# Data set of crystals that contain selenium: extinction coefficient at 589 nm, band gap and reflectance at 589 nm

This table lists the extinction coefficient at 589 nm, band gap and reflectance at 589 nm of 7 crystals that contain selenium. All values were calculated with MS-PBEl in VASP 6.6.1. Before these calculations, all structures had been relaxed with r2SCAN.

| crystal | structure | extinction coefficient at 589 nm | band gap (eV) | reflectance at 589 nm (%) |
|---|---|---|---|---|
| ZnWSe4 | Pnc2 | 2.99 | 0.00 | 53.2 |
| ZnCdW2Se8 | P2 | 2.91 | 0.00 | 52.6 |
| Ga2TeSeS | Cc | 0.00 | 2.18 | 24.3 |
| AlGa3Te2Se2S2 | P1 | 0.00 | 2.16 | 23.6 |
| AlGaTeSeS | Cc | 0.00 | 2.26 | 21.8 |
| Al3GaTe2Se2S2 | P1 | 0.00 | 2.19 | 20.8 |
| Al2TeSeS | Cc | 0.00 | 2.99 | 19.3 |

ZnWSe4 has the highest reflectance at 589 nm in the table, at 53.2 %. The lowest reflectance at 589 nm belongs to Al2TeSeS, at 19.3 %. As a rule, the reflectance at 589 nm is lower where the band gap is larger. This is a tendency, not a strict law. Ga2TeSeS and AlGa3Te2Se2S2 are an example where the tendency fails: the band gap of Ga2TeSeS is larger (2.18 eV against 2.16 eV), and still its reflectance at 589 nm, 24.3 %, is higher than the 23.6 % found for AlGa3Te2Se2S2. The 4 crystals that contain aluminium have a mean reflectance at 589 nm of 21.4 %. The others have a mean of 43.4 %.